The following table contains calculated band gap, electron affinity and ionisation energy for 7 films with (001) faces. The calculations were done with r2SCAN in VASP. I took the geometries from a prior relaxation with LDA.

| crystal | crystal structure | film | band gap (eV) | electron affinity (eV) | ionisation energy (eV) |
|---|---|---|---|---|---|
| ZrHfO4(001) | P2_1/c | 10.7 Å | 4.15 | 2.669 | 6.8 |
| SrS(001) | rock salt | 11.8 Å | 2.81 | 1.888 | 4.7 |
| Fe3Te2S4(001) | – | 8 Å, Te at the surface | 0.38 | 4.211 | 4.6 |
| PbS(001) | – | 15 Å, Pb at the surface | 0.92 | 3.319 | 4.2 |
| RbAgF2(001) | – | 11 Å, Ag at the surface | 2.31 | 4.293 | 6.6 |
| SrCa2S3(001) | – | 9 Å, Ca at the surface | 2.92 | 2.336 | 5.3 |
| SiO2(001) | P4_32_12 | 5.2 Å | 4.00 | 3.924 | 7.9 |

Crystals with a larger band gap tend to have a higher ionisation energy as well, although the trend is not without exceptions. For ZrHfO4(001) and SiO2(001), the trend is reversed: ZrHfO4(001) has the larger band gap of the two (4.15 eV and 4.00 eV), but the ionisation energy of ZrHfO4(001) (6.8 eV) is lower than that of SiO2(001) (7.9 eV).